We calculated the maximum zone-centre phonon frequency without LO shift, density and lattice thermal conductivity at 300 K of 6 crystals of space group I-42m with PBEsol, using VASP 6.6.1. The results are collected in the table.

\begin{tabular}{lrrr}
\hline
crystal & max. phonon at Γ, no LO shift (cm⁻¹) & density (g/cm³) & lattice thermal conductivity at 300 K (W/(m K)) \\
\hline
Cu2HgGeTe4 & 221.66 & 6.746 & 3 \\
CdAg2SiTe4 & 344.04 & 5.888 & 1 \\
InCd2AgSe4 & 202.63 & 5.705 & 3 \\
TlAgHg2Te4 & 144.82 & 7.396 & 2 \\
Al3InAs4 & 366.14 & 4.269 & 21 \\
Al4SbAs3 & 368.47 & 3.865 & 37 \\
\hline
\end{tabular}

Crystals with a higher maximum zone-centre phonon frequency without LO shift mostly had a lower density, though not in every case. Comparing Cu2HgGeTe4 with InCd2AgSe4 gave an exception. Cu2HgGeTe4 had a higher maximum zone-centre phonon frequency without LO shift, 221.66 cm⁻¹ against 202.63 cm⁻¹, and still a density that was higher, 6.746 g/cm³ against 5.705 g/cm³.